## Gallium-doped crystals and their distance to the site's neighbours and maximum atomic spin moment

Below are 10 gallium-doped crystals. We calculated their distance to the site's neighbours and maximum atomic spin moment with r2SCAN, using the unnamed code.

| crystal | crystal structure | defect | mean distance to neighbours (Å) | max. spin moment of an atom (μB) |
|---|---|---|---|---|
| Y2Si2O7 | P2_1/m | Ga-doped, cell of 44 atoms | 1.8239 | 0.146 |
| In2CoAu2 | P3m1 | Ga-doped, cell of 30 atoms | 2.8464 | 1.731 |
| Mg2SiO4 | Cmc2_1 | Ga-doped, cell of 42 atoms | 1.9737 | 0.151 |
| Si3GeO8 | C2 | Ga-doped, cell of 48 atoms | 1.8106 | 0.164 |
| CaGe2O5 | Pbam | Ga-doped, cell of 32 atoms | 1.9164 | 0.240 |
| Mg4NiO5 | C2/m | Ga-doped, cell of 50 atoms | 2.0266 | 1.541 |
| In2Ge2O7 | Fd-3m | Ga-doped, cell of 44 atoms | 1.9610 | 0.075 |
| Sr2SnO4 | Cmce | Ga-doped, cell of 28 atoms | 1.9877 | 0.221 |
| VCr2AlO6 | R3 | Ga-doped, cell of 40 atoms | 1.9908 | 2.457 |
| CuPN2 | I-42d | Ga-doped, cell of 32 atoms | 1.8903 | 0.202 |

Of all crystals in the table, Ga-doped VCr2AlO6 has the largest maximum atomic spin moment (2.457 μB). Ga-doped In2Ge2O7 has the smallest maximum atomic spin moment (0.075 μB). Crystals with a larger maximum atomic spin moment tend to have a larger distance to the site's neighbours as well. The trend is not strict. For Ga-doped Si3GeO8 the maximum atomic spin moment is 0.164 μB, for Ga-doped In2Ge2O7 it is 0.075 μB. So Ga-doped Si3GeO8 has the larger maximum atomic spin moment. But the distance to the site's neighbours of Ga-doped Si3GeO8 (1.8106 Å) is smaller than that of Ga-doped In2Ge2O7 (1.9610 Å).